Computed change in volume per atom and distance to the site's neighbours for point defects in crystals that contain sulfur

We calculated the change in volume per atom and distance to the site's neighbours of 20 point defects in crystals that contain sulfur with r2SCAN, using the unnamed code, and list them in the following table.

```
crystal     crystal structure                                           defect  change in volume (%)  mean distance to neighbours (Å)
Zn2GaCuS4               I-42m                       Al-doped, cell of 32 atoms                   1.4                            2.288
GeS2                    I-42d                       Se-doped, cell of 48 atoms                   0.5                            2.351
Ge4Te3S                    Cm                                         6.25% Ga                  −0.4                            2.482
InS                      Pnnm                                         12.5% Te                  −6.4                            2.873
In2Ag2Se3S                 C2                       Ge-doped, cell of 32 atoms                  −0.6                            2.494
PbS                 rock salt                        C-doped, cell of 32 atoms                  −2.9                            2.700
AlAgS2                   P3m1                                         12.5% Te                   6.2                            2.637
CuInS2                  I-42d                       Sb-doped, cell of 32 atoms                   1.3                            2.651
Na2TiCuS4               P-6m2                                           25% Cl                   2.1                            2.374
BaYCuS3                  Cmcm                       Zn-doped, cell of 36 atoms                   0.5                            2.342
SnS                      Pnma                       Mo-doped, cell of 32 atoms                  −1.8                            2.512
RuS2                     Pnnm                       Co-doped, cell of 24 atoms                  −0.6                            2.333
Cd5HgSe5S                  R3                       Sb-doped, cell of 48 atoms                   0.9                            2.800
CdS                  wurtzite                       Mo-doped, cell of 36 atoms                  −0.7                            2.366
Sn3Pb3Se5S               P3m1                       Bi-doped, cell of 48 atoms                  −0.2                            2.941
Cu2SiS3                    Cc                       Bi-doped, cell of 36 atoms                   3.8                            2.644
ScS                 rock salt                       Se-doped, cell of 32 atoms                   1.0                            2.722
Hg3TeS2                  P3m1                       In-doped, cell of 24 atoms                   0.9                            2.620
Hg2TeS                  P-4m2  25% Br, −0.5% biaxial strain in the (001) plane                   4.1                            3.054
Cd3SeS2                 P-3m1                                           25% Bi                   6.8                            3.151
```

Knowing the distance to the site's neighbours of a crystal here says little about its change in volume per atom. AlAgS2 with 12.5% Te and In-doped Hg3TeS2 have nearly the same distance to the site's neighbours, 2.637 Å and 2.620 Å, but their change in volume per atom differs clearly, 6.2 % against 0.9 %.